# Table of volume per atom and band gap for crystals that contain barium

HSE06 calculations in the unnamed code gave the volume per atom and band gap listed here for 11 crystals that contain barium. The mean atomic mass was derived from the formula alone.

```json
[
  {"crystal": "Ba2Al3FeO8", "structure": "P3", "mean atomic mass (u)": 38.5, "volume per atom (Å³)": 15.312, "band gap (eV)": 4.8},
  {"crystal": "BaSrCa2Nb2O9", "structure": "P-3m1", "mean atomic mass (u)": 42.3, "volume per atom (Å³)": 15.634, "band gap (eV)": 4.6},
  {"crystal": "BaSrGe2O6", "structure": "Fm-3m", "mean atomic mass (u)": 46.6, "volume per atom (Å³)": 11.426, "band gap (eV)": 1.5},
  {"crystal": "BaCaInRuO6", "structure": "F-43m", "mean atomic mass (u)": 48.9, "volume per atom (Å³)": 13.197, "band gap (eV)": 2.4},
  {"crystal": "Ba3Zr2TiO9", "structure": "P-3m1", "mean atomic mass (u)": 52.4, "volume per atom (Å³)": 13.959, "band gap (eV)": 4.1},
  {"crystal": "BaS3", "structure": "P-42_1m", "mean atomic mass (u)": 58.4, "volume per atom (Å³)": 25.136, "band gap (eV)": 2.5},
  {"crystal": "BaZnO2", "structure": "Cmcm", "mean atomic mass (u)": 58.7, "volume per atom (Å³)": 15.512, "band gap (eV)": 3.9},
  {"crystal": "Ba3MoO6", "structure": "C2/m", "mean atomic mass (u)": 60.4, "volume per atom (Å³)": 16.738, "band gap (eV)": 3.4},
  {"crystal": "Ba2SnO4", "structure": "I4/mmm", "mean atomic mass (u)": 65.3, "volume per atom (Å³)": 16.333, "band gap (eV)": 4.4},
  {"crystal": "BaO", "structure": "NiAs type", "mean atomic mass (u)": 76.7, "volume per atom (Å³)": 20.422, "band gap (eV)": 3.8},
  {"crystal": "Ba2MgAs2", "structure": "Cmc2_1", "mean atomic mass (u)": 89.8, "volume per atom (Å³)": 32.656, "band gap (eV)": 1.5}
]
```

- A tendency showed between mean atomic mass and volume per atom: the two mostly rose together.
- Against this tendency, Ba3Zr2TiO9 had a higher mean atomic mass than BaSrCa2Nb2O9 (52.4 u and 42.3 u) but a smaller volume per atom (13.959 Å³ and 15.634 Å³).
- At the top of the range in volume per atom stood Ba2MgAs2 with 32.656 Å³, and at the bottom BaSrGe2O6 with 11.426 Å³.

It remains open from these calculations whether all the crystals can be made. Several are only hypothetical.